Each row is one of 10 point defects in crystals that contain oxygen, with its maximum gap near the Fermi level, defect formation energy and maximum atomic spin moment as calculated with r2SCAN+D3(BJ) in the unnamed code.

```
crystal	crystal structure	defect	max. gap near the Fermi level (eV)	defect formation energy (eV)	max. spin moment of an atom (μB)
Si3SnO8	C2/m	Si vacancy (site 2 of 2), cell of 47 atoms	3.811	14.94	0.636
La5YO9	Cm	La vacancy (site 1 of 5), cell of 44 atoms	3.943	13.70	0.760
Sc2AlGaO6	R3	Sc vacancy (site 2 of 2), cell of 39 atoms	4.243	13.64	0.593
GeO2	P4_2/mnm	Ge vacancy, cell of 47 atoms	2.279	13.00	0.462
In2Ge2O7	Fd-3m	Ge vacancy, cell of 43 atoms	1.083	12.32	0.575
Ba2LaTaO6	R-3	Ba vacancy, cell of 29 atoms	4.094	9.55	0.268
BaY2O4	spinel	Ba vacancy, cell of 27 atoms	3.529	9.42	0.470
RbBe2BO3F2	R32	F vacancy, cell of 35 atoms	4.942	7.09	0.059
Y2O3	Ia-3	Y vacancy (site 2 of 2), cell of 39 atoms	4.455	5.43	0.377
K3NbO8	I-42m	K vacancy (12-fold site), cell of 23 atoms	3.043	4.76	0.093
```

Here the maximum gap near the Fermi level doesn't say much about the maximum atomic spin moment, and the two don't line up in any clear way. If we look down the maximum gap near the Fermi level column, the F vacancy in RbBe2BO3F2 has the largest maximum gap near the Fermi level, 4.942 eV, while the Ge vacancy in In2Ge2O7 has the smallest maximum gap near the Fermi level, 1.083 eV.